Calculated density, bulk modulus and volume per atom of crystals of four elements

We report here the density, bulk modulus and volume per atom of 6 crystals of four elements, as calculated at the MACE-MPA-0+D3(BJ) level in MACE. Calculations of this kind do not show whether all of these crystals can be made, and some of them exist only on paper.

```
crystal	structure	density (g/cm³)	bulk modulus (GPa)	volume per atom (Å³)
Al5InAs2P4	P1	3.32	93.8	21.8
Al2GaAsP2	Imm2	3.43	93.3	21.0
SiGe3C2O4	C2	4.47	83.0	12.4
Ga3In3Sb4P2	Cm	5.38	54.4	28.4
AlCd2AgTe4	I-42m	5.54	41.6	32.6
La3YI4O4	I4mm	5.96	35.6	25.0
```

Ranking the crystals by bulk modulus gives precisely the opposite order to ranking them by density, with no exceptions. Averaged over the 3 crystals that contain phosphorus, the bulk modulus is 80.5 GPa. For the other crystals the mean is 53.4 GPa.